Crystals that contain gallium compared by density and mean nearest-neighbour distance

The rows hold 13 crystals that contain gallium. Their density and mean nearest-neighbour distance are calculated values, obtained with PBEsol in SIESTA. Mean atomic mass comes from the formula alone, not from the calculations.

```
crystal       structure  mean atomic mass (u)  density (g/cm³)  mean nearest-neighbour distance (Å)
CaGa5             F-43m                  64.8             5.48                                 2.90
Ga2GeTe4          I-4m2                 103.2             6.38                                 2.80
LaGa2Pt3         P6/mmm                 143.9            13.23                                 2.68
Ga2In2Sb3As         R3m                 101.2             5.54                                 2.65
GaInBiAs           Pmm2                 117.1             6.39                                 2.63
AlGaIn2Sb3As         Cm                  95.8             5.24                                 2.62
Ga5Sb4As          I-4m2                  91.1             5.41                                 2.62
Ga3SbAs2          I-4m2                  80.1             5.32                                 2.51
MnGa6              Cmcm                  67.6             7.27                                 2.51
GaCuTeS            Aem2                  73.2             5.36                                 2.38
LiGaSiSe4           I-4                  60.1             4.07                                 2.36
Ga2CdO4          spinel                  45.1             6.44                                 2.04
Al2GaInO6         P-3m1                  33.5             5.36                                 1.92
```

Where the mean nearest-neighbour distance is larger, the mean atomic mass is mostly higher too. Exceptions exist. Take CaGa5: its mean nearest-neighbour distance, 2.90 Å, is larger than that of AlGaIn2Sb3As, 2.62 Å. Yet its mean atomic mass, 64.8 u, is lower than that of AlGaIn2Sb3As, 95.8 u. CaGa5 has the largest mean nearest-neighbour distance in the table, 2.90 Å. Al2GaInO6 has the smallest mean nearest-neighbour distance, 1.92 Å.